## Computed estimated Vickers hardness, Debye temperature and density across crystals of space group Cmm2

For this screening we calculated the estimated Vickers hardness, Debye temperature and density of 9 crystals of space group Cmm2 using MACE-MPA-0 as implemented in MACE, and the results are collected in the table.

```
crystal,estimated Vickers hardness (GPa),elastic Debye temperature (K),density (g/cm³)
Al2In2AsP3,5.4,347.9,3.890
AlIn3Sb2As2,3.0,210.5,5.098
Ga2In2AsP3,4.9,306.5,4.564
AlGa3P2N2,6.0,405.1,4.307
Ga2In2SbP3,4.3,278.4,4.690
Si5Sn2C,3.6,301.5,3.901
AlIn3Sb2P2,3.4,233.7,4.787
Si5GeSn2,4.6,322.0,3.866
Al2In2Sb3As,3.2,222.6,4.829
```

As a rule, though not without exceptions, a crystal with a higher Debye temperature in this table also has a higher estimated Vickers hardness. Not every crystal fits, though. Si5Sn2C has a Debye temperature of 301.5 K against 278.4 K for Ga2In2SbP3, but its estimated Vickers hardness, at 3.6 GPa, is lower than the 4.3 GPa of Ga2In2SbP3.